Maximum atomic orbital moment, maximum gap near the Fermi level and maximum atomic spin moment of point defects in crystals that contain oxygen

The table below lists 7 point defects in crystals that contain oxygen with their maximum atomic orbital moment, maximum gap near the Fermi level and maximum atomic spin moment, all calculated with PBEsol+SOC in VASP. The crystal structures were relaxed with PBEsol beforehand, and these calculations use those geometries.

<table>
<tr><th>crystal</th><th>crystal structure</th><th>defect</th><th>max. orbital moment of an atom (μB)</th><th>max. gap near the Fermi level (eV)</th><th>max. spin moment of an atom (μB)</th></tr>
<tr><td>La2O3</td><td>P-3m1</td><td>V-doped, cell of 45 atoms</td><td>0.00</td><td>2.722</td><td>1.693</td></tr>
<tr><td>MgZnO2</td><td>I-42d</td><td>Mg vacancy, +0.75% biaxial strain in the (001) plane, cell of 31 atoms</td><td>0.00</td><td>1.681</td><td>0.340</td></tr>
<tr><td>Zr2N2O</td><td>Immm</td><td>25% V, +3% biaxial strain in the (100) plane</td><td>0.02</td><td>0.649</td><td>0.899</td></tr>
<tr><td>Bi2SeO2</td><td>I4/mmm</td><td>Gd-doped, cell of 25 atoms</td><td>0.03</td><td>0.704</td><td>6.733</td></tr>
<tr><td>SrTiO3</td><td>I4/mcm</td><td>Gd-doped, cell of 40 atoms</td><td>0.09</td><td>1.724</td><td>6.502</td></tr>
<tr><td>BaNiO3</td><td>P6_3mc</td><td>Co-doped, cell of 30 atoms</td><td>0.40</td><td>0.690</td><td>0.604</td></tr>
<tr><td>LaNbO4</td><td>I4_1/a</td><td>25% Ce</td><td>0.60</td><td>3.761</td><td>0.858</td></tr>
</table>

Zr2N2O with 25% V sits at the low end with a maximum gap near the Fermi level of 0.649 eV, and LaNbO4 with 25% Ce at the high end with 3.761 eV. Sorting by maximum atomic orbital moment does not put the maximum gap near the Fermi level in any recognizable order.